### Crystals of space group P3m1: calculated bulk modulus and shear modulus

Listed below are 13 crystals of space group P3m1, each with its bulk modulus and shear modulus as calculated with PET-MAD-S 1.6 in UPET 0.3.1.

\begin{tabular}{lrr}
\hline
crystal & bulk modulus (GPa) & shear modulus (GPa) \\
\hline
Nb4CN3 & 211 & 21.3 \\
Si4GeC5 & 203 & 170.2 \\
ZrMoCS & 173 & 82.5 \\
Al3CuPt & 125 & 81.1 \\
Al3Cu4Ag3 & 107 & 42.6 \\
Li2CuN & 70 & 38.3 \\
CdPbSeS & 60 & 21.9 \\
Zn5HgTe3S3 & 55 & 24.5 \\
GaIn2Sb2As & 48 & 25.0 \\
Mg6TeSe3S2 & 48 & 17.5 \\
Mg3ZnHg2Te6 & 37 & 11.6 \\
CdSnTeSe & 32 & 6.0 \\
ZnPbSeS & 21 & 10.0 \\
\hline
\end{tabular}

At the top of the range in bulk modulus stands Nb4CN3 with 211 GPa, while ZnPbSeS, with 21 GPa, sits at the bottom. Crystals with a higher shear modulus mostly have a higher bulk modulus as well. Against this tendency, Al3Cu4Ag3 has a higher shear modulus than Nb4CN3 (42.6 GPa against 21.3 GPa) but a lower bulk modulus (107 GPa against 211 GPa). Splitting the table, the 3 crystals that contain carbon average 196 GPa in bulk modulus, and the rest 60 GPa.